### Results for crystals that contain sulfur: volume per atom and density

For 14 crystals that contain sulfur, the volume per atom and density were calculated with PBEsol in VASP 6.6.1. The values are collected in the following table. The mean atomic mass follows from the chemical formula, so it does not depend on the calculations.

| crystal | structure | volume per atom (Å³) | density (g/cm³) | mean atomic mass (u) |
|---|---|---|---|---|
| TiS | NiAs type | 14.29 | 4.645 | 40 |
| Ca2Cd2SO3 | P4/mmm | 15.59 | 5.128 | 48 |
| BaHfSO2 | P4/mmm | 17.74 | 7.112 | 76 |
| HfSnSO | P3m1 | 17.97 | 7.976 | 86 |
| Ag5PS4 | Cmc2_1 | 19.39 | 5.982 | 70 |
| CuAgGeS3 | Cm | 19.67 | 4.786 | 57 |
| In2NiS4 | spinel | 19.92 | 4.960 | 60 |
| ZnGa2S4 | I-4 | 20.36 | 3.880 | 48 |
| MgCdCu4Sn2S8 | P-42m | 20.49 | 4.481 | 55 |
| RbLiSO | P3m1 | 22.19 | 2.628 | 35 |
| In8SeS7 | Cm | 23.43 | 5.412 | 76 |
| ZnHgSeS | R3m | 23.88 | 6.555 | 94 |
| MgPbS2 | R3m | 27.73 | 4.425 | 74 |
| Hg4Te2SeS | Amm2 | 30.80 | 7.874 | 146 |

- The mean atomic mass and the density tend to rise together: where the mean atomic mass is higher, the density is mostly higher too.
- One counterexample is MgPbS2, whose mean atomic mass of 74 u is higher than that of Ca2Cd2SO3 (48 u). Its density of 4.425 g/cm³ is nevertheless lower than the 5.128 g/cm³ found for Ca2Cd2SO3.
- The lower density of MgPbS2 despite its heavier atoms follows from its volume per atom, 27.73 Å³ compared with 15.59 Å³ for Ca2Cd2SO3.
- The mean density is 6.614 g/cm³ among the 3 crystals that contain selenium and 5.091 g/cm³ among the others.